Calculations with PBE in Quantum ESPRESSO 7.5 supply the formation energy and mean nearest-neighbour distance of 12 crystals of space group P4mm, and the table collects the results.

```
crystal     formation energy (eV/atom)  mean nearest-neighbour distance (Å)
CrWO6                            −1.77                               1.7287
Ti2SnPbO6                        −2.30                               1.9743
BiFeO3                           −1.19                               1.9994
BaSrTi2O6                        −3.12                               2.0776
Hf3TiC2N2                        −1.36                               2.2005
Cu3Se2                           −0.08                               2.4629
ZnAl3FeNi3                       −0.46                               2.4827
TaAlCoNi                         −0.40                               2.5194
TiAlCoIr                         −0.70                               2.5729
SrHfSb2S2                        −1.01                               2.7612
SrCaAl7Ge                        −0.23                               2.7632
Hf2CdAg                          −0.12                               2.9884
```

A general trend links the two properties, in that a higher formation energy usually comes with a larger mean nearest-neighbour distance. Compare Cu3Se2 with SrHfSb2S2: Cu3Se2 has the higher formation energy, −0.08 eV/atom against −1.01 eV/atom, while its mean nearest-neighbour distance of 2.4629 Å is smaller than the 2.7612 Å of SrHfSb2S2. The formation energy ranges from −3.12 eV/atom for BaSrTi2O6 up to −0.08 eV/atom for Cu3Se2, so these two crystals mark the lowest and the highest formation energy in the table.